### The elastic constant C33 and transverse speed of sound of crystals of space group P4/nmm, calculated

Calculated values of elastic constant C33 and transverse speed of sound follow for 12 crystals of space group P4/nmm. Method: PBE. Program: VASP.

```
crystal   C33 (GPa)  transverse speed of sound (km/s)
ZrSiTe        20.26                              2.39
ZrSnTe       164.32                              2.66
ZrGeTe        21.89                              2.13
InAlN2       256.56                              3.80
ZrSiSe        57.87                              3.12
WO3          164.75                              3.68
MoSiAs       266.04                              3.46
LiScCoH5      82.56                              3.58
BaZnNF       140.86                              1.99
YScN2        334.94                              5.06
LaZnSbO       74.04                              1.69
ScInN2       281.27                              4.21
```

YScN2 has the highest transverse speed of sound in the table, at 5.06 km/s, and LaZnSbO the lowest, at 1.69 km/s. On the whole, the elastic constant C33 is higher where the transverse speed of sound is higher. ZrSiTe and LaZnSbO are an exception. The transverse speed of sound of ZrSiTe, 2.39 km/s, exceeds that of LaZnSbO, 1.69 km/s, yet the elastic constant C33 of ZrSiTe is lower: 20.26 GPa against 74.04 GPa. The same holds for ZrSiSe compared with BaZnNF. The transverse speed of sound of ZrSiSe, 3.12 km/s, is higher than the 1.99 km/s of BaZnNF, yet its elastic constant C33, 57.87 GPa, is lower than 140.86 GPa.